## Point defects in crystals that contain aluminium, calculated gap between filled and empty levels and defect formation energy

The table lists the gap between filled and empty levels and defect formation energy of 15 point defects in crystals that contain aluminium, calculated with r2SCAN+D3(BJ)-ATM in the unnamed code.

| crystal | crystal structure | defect | gap between filled and empty levels (eV) | defect formation energy (eV) |
|---|---|---|---|---|
| ScAlN2 | C2/m | N vacancy (next to 2 Al and 4 Sc), cell of 23 atoms | 0.00 | 4.4 |
| Al2InP3 | P3m1 | P vacancy (next to 3 Al and 1 In), −2.4% biaxial strain in the (0001) plane, cell of 23 atoms | 0.00 | 3.9 |
| AlP | wurtzite | O interstitial, cell of 49 atoms | 2.09 | −1.8 |
| AlGaInSb3 | Imm2 | In-on-Ga antisite, cell of 30 atoms | 0.77 | 0.0 |
| Sc2AlInO6 | R3 | In vacancy, cell of 39 atoms | 0.80 | 8.3 |
| Al3Ga2InN6 | Pm | N-on-Al antisite (site 3 of 3), cell of 24 atoms | 1.14 | 9.2 |
| Al4CdP4Se | R3m | P-on-Al antisite (site 1 of 4), cell of 40 atoms | 0.00 | 3.3 |
| Al3Ga3Sb5As | Cm | As-on-Sb antisite (site 3 of 5), cell of 24 atoms | 0.30 | −0.6 |
| ScAlIn2O6 | P-6m2 | O vacancy (next to 3 Al), cell of 39 atoms | 0.81 | 6.6 |
| GaAlN2 | Cm | Al-on-Ga antisite (site 1 of 3), cell of 48 atoms | 3.56 | −1.9 |
| AlIn3P4 | P-43m | Al-on-In antisite, cell of 32 atoms | 1.79 | −0.7 |
| AlGa2InO6 | R3 | In-on-Al antisite, cell of 40 atoms | 3.39 | 4.2 |
| Al3GaO6 | Cm | O vacancy (site 2 of 6), cell of 39 atoms | 3.61 | 6.9 |
| ScAl3N4 | Pm-3m | N vacancy (next to 6 Al), cell of 31 atoms | 0.00 | 6.3 |
| AlIn5As6 | Cm | As-on-In antisite (site 1 of 5), cell of 36 atoms | 0.16 | 2.2 |

The gap between filled and empty levels hardly separates the Al-on-Ga antisite in GaAlN2 (3.56 eV) from the O vacancy in Al3GaO6 (3.61 eV). Their defect formation energy does: −1.9 eV against 6.9 eV. Knowing the gap between filled and empty levels of a crystal in this table says little about its defect formation energy. The 6 crystals that contain gallium have a mean gap between filled and empty levels of 2.13 eV, the others one of 0.63 eV. Convention: defects are neutral, and the reference for added or removed atoms is the pure elements.